Electron affinity, ionisation energy and minimum direct gap across single layers

What follows are the calculated electron affinity, ionisation energy and minimum direct gap of 16 single layers. The method was PBE+D3(BJ), and the program was GPAW 26.7.0.

```
crystal,electron affinity (eV),ionisation energy (eV),minimum direct gap (eV)
AlClO,2.0,7.85,6.15
LiGaCl4,4.5,7.75,3.31
TiS2,6.0,6.77,1.06
SbBr3,4.2,6.66,2.65
SrPbI2Br2,3.8,6.62,3.15
ScBiS3,4.4,6.49,2.22
TiSn4S10,5.8,6.46,1.00
CaMg2I6,2.8,6.41,3.70
GaSBr,4.9,6.33,1.53
HfBrN,4.0,6.10,2.13
NaBH4O4,1.3,5.97,4.69
Zr3HfSe8,5.0,5.87,0.98
ZrSn2Se6,5.5,5.82,0.78
AgI,3.6,5.63,2.03
NbI2O,4.4,5.24,0.85
LiHf2CuSe5,4.2,4.58,0.39
```

The minimum direct gap is largest for AlClO (6.15 eV) and smallest for LiHf2CuSe5 (0.39 eV). There is a clear tendency here. The minimum direct gap is usually smaller when the electron affinity is larger. LiGaCl4 and AgI go against this tendency. LiGaCl4 has the larger electron affinity, 4.5 eV against 3.6 eV. Yet its minimum direct gap is larger, 3.31 eV against 2.03 eV. A similar case involves TiS2 and LiHf2CuSe5. Here TiS2 has the larger electron affinity of the two, 6.0 eV compared with 4.2 eV. But its minimum direct gap, 1.06 eV, is larger than the 0.39 eV found for LiHf2CuSe5. On average, the minimum direct gap is 3.90 eV for the 3 crystals that contain oxygen. For the rest, it is 1.92 eV.